Here are 9 titanium-doped crystals with their substitution energy, maximum atomic spin moment and gap between filled and empty levels. The values were calculated with r2SCAN, using VASP.

```
crystal	crystal structure	defect	substitution energy (eV)	max. spin moment of an atom (μB)	gap between filled and empty levels (eV)
MgSe	zinc blende	Ti-doped, cell of 54 atoms	1.4	1.6	0.9
Mg2AlAgTe4	I-42m	Ti-doped, cell of 40 atoms	0.2	0.9	0.7
GaInAg2Te4	I-4	Ti-doped, cell of 40 atoms	-0.3	0.9	0.5
BiSb3Se6	–	Ti-doped, sheet, cell of 20 atoms	-2.4	0.9	0.3
KFeSe2	C2/c	Ti-doped, cell of 32 atoms	-2.1	3.4	0.2
Mg3Nb6O11	P-3m1	Ti-doped, cell of 40 atoms	-0.6	0.3	0.0
ScCuTeS	Pmm2	Ti-doped, cell of 32 atoms	1.5	0.8	0.0
Ba2LaTaO6	R-3	Ti-doped, cell of 40 atoms	2.7	0.1	0.0
Sr3V2O8	R-3m	Ti-doped, cell of 26 atoms	1.8	0.2	0.0
```

Among the 3 crystals that contain oxygen, the gap between filled and empty levels averages 0.0 eV, while the other crystals average 0.4 eV. The maximum atomic spin moment and the gap between filled and empty levels mostly move together in this table, with a larger maximum atomic spin moment usually meaning a larger gap between filled and empty levels. An example that does not fit is Ti-doped KFeSe2, whose maximum atomic spin moment of 3.4 μB is larger than the 0.9 μB of Ti-doped Mg2AlAgTe4, while its gap between filled and empty levels, at 0.2 eV, is smaller than the 0.7 eV of Ti-doped Mg2AlAgTe4.

We treat the defects as neutral, and the energies assume atoms are exchanged with the pure elements.